# Table of band gaps: crystals of space group P-6m2

The table gives band gaps for 9 crystals of space group P-6m2, calculated with r2SCAN in the unnamed plane-wave code. The mean atomic mass column follows directly from each formula.

```
crystal,mean atomic mass (u),band gap (eV)
MoTe2,117.0,1.1
WSe2,113.9,1.5
WC,97.9,0.0
Mn3Sb2,81.7,0.0
GaSe,74.3,1.6
Ni7Ge4,63.8,0.0
Sc7W,62.3,0.0
MoS2,53.4,1.7
BAs,42.9,0.8
```

Mean atomic mass and band gap show no clear relation in this table.